Log entry: effective hole masses of crystals that contain silver

Calculated values, PBEsol in VASP: effective hole masses for 17 crystals that contain silver, one row per crystal. I used structures relaxed beforehand with PBE. I took the mean atomic mass from the formula, not from the calculations.

| crystal | structure | mean atomic mass (u) | hole mass (mₑ) |
|---|---|---|---|
| Cs5AgSeS2 | Cm | 101.72 | 2.49 |
| AgBiP2Se6 | P2_1 | 85.26 | 2.35 |
| Cs5AgS3 | P-62m | 96.51 | 2.25 |
| Cs5AgSe2S | Cm | 106.94 | 2.21 |
| Li7AgO4 | R-3m | 18.37 | 2.08 |
| Li4Ag4SO3 | Imm2 | 44.94 | 1.54 |
| LiAgS | I4/mmm | 48.96 | 1.33 |
| Sr2GaAgO4 | P4/mmm | 52.10 | 1.26 |
| Li4Ag4S3O | Imm2 | 47.62 | 1.22 |
| Ag2SiO3 | Cmcm | 48.64 | 1.14 |
| Li2Ag2SO | Immm | 46.28 | 0.93 |
| RbAg3O2 | P-3m1 | 73.51 | 0.75 |
| KAg3O2 | P-3m1 | 65.78 | 0.75 |
| CsAg3O2 | P-3m1 | 81.42 | 0.75 |
| Ag3I2Br | P-6m2 | 109.55 | 0.69 |
| Li4AgBr5 | I4/mmm | 53.52 | 0.51 |
| Li4CuAgSb2 | R3m | 55.34 | 0.10 |

I checked whether the mean atomic mass tracks the effective hole mass, and in this set it does not in any clear way. The 3 crystals that contain selenium have a mean effective hole mass of 2.35 mₑ, the others one of 1.09 mₑ. Of all rows, Cs5AgSeS2 shows the largest effective hole mass, at 2.49 mₑ. The smallest effective hole mass belongs to Li4CuAgSb2, at 0.10 mₑ.